# Calculated elastic constant C33 and lattice parameter a across crystals of space group P6_222

For 6 crystals of space group P6_222, the table gives the elastic constant C33 and lattice parameter a that UPET yields at the PET-MAD-S 1.6 level.

\begin{tabular}{lrr}
\hline
crystal & C33 (GPa) & a (Å) \\
\hline
MoSi2 & 323 & 4.57 \\
NbSi2 & 395 & 4.78 \\
TaGe2 & 361 & 4.96 \\
NbGe2 & 348 & 4.98 \\
MoPb2 & 193 & 5.51 \\
NbPb2 & 184 & 5.60 \\
\hline
\end{tabular}

A larger lattice parameter a tends to go with a lower elastic constant C33 in this set. An exception is TaGe2, whose lattice parameter a of 4.96 Å is larger than that of MoSi2 (4.57 Å), while its elastic constant C33, 361 GPa, is higher than that of MoSi2, 323 GPa. The table places NbSi2 at the top in elastic constant C33, with 395 GPa, and NbPb2 at the bottom, with 184 GPa.